Table of refractive index at 589 nm and birefringence for crystals that contain scandium

The values in the following table are the refractive index at 589 nm and birefringence of 6 crystals that contain scandium. I obtained them from PBEsol calculations carried out in VASP.

```
crystal            refractive index at 589 nm  birefringence, extraordinary less ordinary index
ScAgO2 (R-3m)                           2.779                                             -0.13
ScN (zinc blende)                       3.039                                              0.00
Sc3GaN4 (P-43m)                         2.895                                              0.00
La2ScAlO6 (R-3)                         2.332                                             -0.07
ScTaSn2O6 (Fm-3m)                       3.202                                              0.00
LaScAl2O6 (P-3m1)                       2.150                                             -0.05
```

A higher birefringence mostly goes with a higher refractive index at 589 nm in this table. The refractive index at 589 nm of LaScAl2O6 is lower than that of ScAgO2 (2.150 against 2.779), even though LaScAl2O6 has the higher birefringence (-0.05 against -0.13).